The table lists 18 crystals that contain germanium with their minimum direct gap and formation energy. All values were calculated with r2SCAN in VASP 6.6.1.

```
crystal        structure  minimum direct gap (eV)  formation energy (eV/atom)
Si14GePb           P-4m2                     0.20                        0.09
Ge4Te3Se              Pm                     0.49                       -0.06
GeSn2Te2Se          P3m1                     0.51                       -0.22
Sc2GeTe2S2         I-4m2                     0.59                       -1.14
Ge2Bi2Se5             Cm                     0.60                       -0.27
SiGe2               Imma                     0.62                        0.01
Si7Ge               C2/m                     0.83                        0.01
Si9Ge                I-4                     1.50                        0.00
GeSn3O8             Pmmm                     1.54                       -1.84
Mg2GePbO4             Cm                     2.02                       -1.82
Cs2GeSe3            C2/m                     2.14                       -1.07
GeSnO4             P-6m2                     2.82                       -1.50
GeO2                Pbca                     2.83                       -1.80
Mg3CdSi2Ge2N8         P1                     3.30                       -0.92
CaGe2O5             C2/c                     3.38                       -2.32
LuNbSiGeO8         I-4m2                     3.48                       -2.88
MgGeO3               R32                     3.88                       -2.34
Hf2GeSnO8             P2                     3.92                       -2.80
```

Crystals with a larger minimum direct gap tend to have a lower formation energy. The rule is not strict. Mg3CdSi2Ge2N8 is an exception. Its minimum direct gap is larger than that of GeSn3O8 (3.30 eV against 1.54 eV). Yet its formation energy is higher: -0.92 eV/atom against -1.84 eV/atom. Likewise, compare Si9Ge with Sc2GeTe2S2. With 1.50 eV, Si9Ge has the larger minimum direct gap, while Sc2GeTe2S2 has 0.59 eV. Still, the formation energy of Si9Ge is higher: 0.00 eV/atom, whereas Sc2GeTe2S2 has -1.14 eV/atom.